Table of cohesive energy and lattice thermal conductivity at 300 K for crystals with the zinc-blende structure

The table lists the cohesive energy and lattice thermal conductivity at 300 K of 7 crystals with the zinc-blende structure, calculated with r2SCAN in VASP 6.6.1.

\begin{tabular}{lrr}
\hline
crystal & cohesive energy (eV/atom) & lattice thermal conductivity at 300 K (W/(m K)) \\
\hline
ZnTe & 2.4 & 21.35 \\
MgSe & 3.6 & 27.37 \\
GaSb & 2.9 & 39.39 \\
GaAs & 3.3 & 43.63 \\
InP & 3.3 & 78.07 \\
GaN & 4.4 & 216.10 \\
BAs & 4.6 & 1416.03 \\
\hline
\end{tabular}

Of all entries, BAs has the highest lattice thermal conductivity at 300 K (1416.03 W/(m K)) and ZnTe the lowest (21.35 W/(m K)). The lattice thermal conductivity at 300 K mostly rises with the cohesive energy: a higher cohesive energy tends to mean a higher lattice thermal conductivity at 300 K. Against this tendency, MgSe has a higher cohesive energy than GaAs (3.6 eV/atom against 3.3 eV/atom) and yet a lower lattice thermal conductivity at 300 K (27.37 W/(m K) against 43.63 W/(m K)).